## Crystals that contain tantalum: band gap and effective electron mass

Here are 6 crystals that contain tantalum with their band gap and effective electron mass. These values come from TASK calculations run in GPAW 26.7.0. The crystal structures were relaxed beforehand with r2SCAN, not with the method used for these values. Unlike the other columns, the mean atomic mass is simply worked out from the formula.

| crystal | structure | band gap (eV) | mean atomic mass (u) | electron mass (mₑ) |
|---|---|---|---|---|
| BaSrTaAlO6 | F-43m | 4.67 | 52.9 | 0.937 |
| Ca2ScTaO6 | Fm-3m | 4.40 | 40.2 | 0.596 |
| BaCaScTaO6 | F-43m | 4.31 | 49.9 | 0.610 |
| TaRuAs | half-Heusler | 1.13 | 119.0 | 0.322 |
| TaRuBi | half-Heusler | 1.11 | 163.7 | 0.213 |
| TaRuP | half-Heusler | 1.00 | 104.3 | 0.300 |

On the whole, band gap and effective electron mass rise together here. Where the band gap is larger, the effective electron mass is usually larger as well. Compare Ca2ScTaO6 with BaCaScTaO6. Although Ca2ScTaO6 has the larger band gap, 4.40 eV against 4.31 eV, its effective electron mass of 0.596 mₑ is smaller than that of BaCaScTaO6, 0.610 mₑ. Of all the entries, TaRuP has the smallest band gap (1.00 eV), while BaSrTaAlO6 has the largest (4.67 eV).

These numbers do not show which of the crystals can be made. Some of them have so far only been described on paper.